**Volume per atom and density for crystals that contain mercury**

The table below lists the volume per atom and density of 11 crystals that contain mercury, calculated with PBE in VASP 6.6.1.

| crystal | volume per atom (Å³) | density (g/cm³) |
|---|---|---|
| Hg2GeSe4 (I-4) | 28.30 | 6.621 |
| ZnHg3Se4 (P-43m) | 28.85 | 7.073 |
| Hg6PbTe7 (R3m) | 38.45 | 7.107 |
| Hg2Bi (cubic Laves) | 27.32 | 12.362 |
| CdHgAsI (R3m) | 35.33 | 6.049 |
| HgSe (zinc blende) | 30.81 | 7.533 |
| CaLa4HgSe8 (I-4) | 26.83 | 6.313 |
| Mg5Hg3 (P6_3/mcm) | 22.19 | 6.765 |
| Zn2Hg2Te3Se (Cm) | 31.58 | 6.531 |
| ZnCd2HgSe2S2 (R3m) | 26.58 | 5.568 |
| Ti3Hg (Pm-3n) | 17.52 | 8.154 |

- The density ranges from 5.568 g/cm³ for ZnCd2HgSe2S2 to 12.362 g/cm³ for Hg2Bi.
- Between density and volume per atom, the table shows no evident trend.
- Dividing the mean atomic mass in u by the volume per atom in Å³ and multiplying by 1.6605 yields the density in g/cm³.
- ZnHg3Se4 and Hg6PbTe7 have nearly the same density (7.073 g/cm³ and 7.107 g/cm³) but clearly different values of volume per atom (28.85 Å³ and 38.45 Å³).